Below are the elastic constant C12 and Young's modulus of 8 crystals of two elements, all calculated with SevenNet-l3i5 using SevenNet.

| crystal | C12 (GPa) | Young's modulus (GPa) |
|---|---|---|
| YSb (rock salt) | 19 | 74 |
| Li2La (cubic Laves) | 19 | 10 |
| YSe (rock salt) | 27 | 63 |
| Zr3As4 (I-43d) | 107 | 112 |
| Co7Cu (P4/mmm) | 136 | 177 |
| CuIr (P4/mmm) | 155 | 88 |
| ZrNi3 (Cu3Au type) | 161 | 165 |
| MnPt3 (Cu3Au type) | 180 | 223 |

Of the crystals in the table, MnPt3 has the highest Young's modulus, at 223 GPa, and Li2La has the lowest Young's modulus, at 10 GPa. Where the Young's modulus is higher, the elastic constant C12 is mostly higher too. An exception to this is YSb. Its Young's modulus (74 GPa) is higher than that of YSe (63 GPa), yet its elastic constant C12 (19 GPa) is lower than the 27 GPa of YSe.